Crystals that contain arsenic: band gaps

This table holds calculated values of the band gaps for 13 crystals that contain arsenic. The calculations were done in FLEUR at the PBEsol level. All structures had first been relaxed with r2SCAN, and the calculations were then done on those structures. The mean atomic mass follows from the formula and does not depend on the calculations.

```
crystal      structure  mean atomic mass (u)  band gap (eV)
B2SbAs           P-4m2                 54.58           0.75
LiZnAs    half-Heusler                 49.08           0.61
Mg3As2           Pn-3m                 44.55           0.60
MgBe2As2         P-3m1                 38.43           0.37
GaBAs2             R3m                 57.59           0.34
AlGaSbAs          P3m1                 73.35           0.23
Ga3SbAsP          Imm2                 72.80           0.21
CoPdSbAs          Pmm2                 90.51           0.00
Ti3AsO2          P-3m1                 41.75           0.00
Ga2SbAs3          P3m1                 81.00           0.00
In2AsN             R3m                 79.64           0.00
BaRh2As2        I4/mmm                 98.60           0.00
BaPd2As2        I4/mmm                100.00           0.00
```

Crystals with a higher mean atomic mass mostly have a smaller band gap, although this is a tendency rather than a strict rule. Compare AlGaSbAs with Ti3AsO2. Although the mean atomic mass of AlGaSbAs (73.35 u) is higher than that of Ti3AsO2 (41.75 u), the band gap of AlGaSbAs (0.23 eV) is larger than that of Ti3AsO2 (0.00 eV).